Calculated volume per atom and band gap on the k-point mesh for crystals that contain vanadium

Here are calculated values for 18 crystals that contain vanadium, covering volume per atom and band gap on the k-point mesh, obtained with PBE+U using VASP 6.6.1. Gaps under 0.1 eV are given as zero.

```
crystal               volume per atom (Å³)  gap on the k-point mesh (eV)
K2Na2V2O7 (P6_3/mmc)                 20.68                          3.04
Ba5Nb2V2O15 (P-3m1)                  14.23                          2.56
VCoBiO5 (P-1)                        14.31                          2.47
VMn3O4F3 (R3)                        21.08                          2.17
NbVO5 (Pnma)                         17.34                          1.92
BaVCrO4 (Pmmn)                       14.23                          1.90
Ba3V2FeO9 (P6_3/mmc)                 13.61                          1.38
V4Co2O9F3 (C2)                       11.07                          1.12
Ba2V2CrO9 (P2_1)                     15.55                          1.01
V2AgO4 (Pmma)                        14.39                          1.00
SrV2GeO6 (Cc)                        13.36                          0.88
Sr5V5O14 (P-3m1)                     13.97                          0.75
V2RhO5 (Cmcm)                        11.98                          0.00
Ca5V4NiO15 (P-3m1)                   11.60                          0.00
Gd2VC4 (Ibam)                        14.06                          0.00
Na7V2Co3O12 (C2)                     11.00                          0.00
VZn2SeO7 (P2_1)                      14.16                          0.00
VZnCuO4 (P4_122)                     10.93                          0.00
```

VCoBiO5 and Gd2VC4 have nearly the same volume per atom (14.31 Å³ and 14.06 Å³), yet their band gap on the k-point mesh differs clearly, at 2.47 eV and 0.00 eV. Crystals with a larger volume per atom tend to have a larger band gap on the k-point mesh as well, though the trend is not strict. The trend breaks for VZn2SeO7 relative to V4Co2O9F3, where a larger volume per atom (14.16 Å³ rather than 11.07 Å³) comes with a band gap on the k-point mesh that is smaller, namely 0.00 eV rather than 1.12 eV.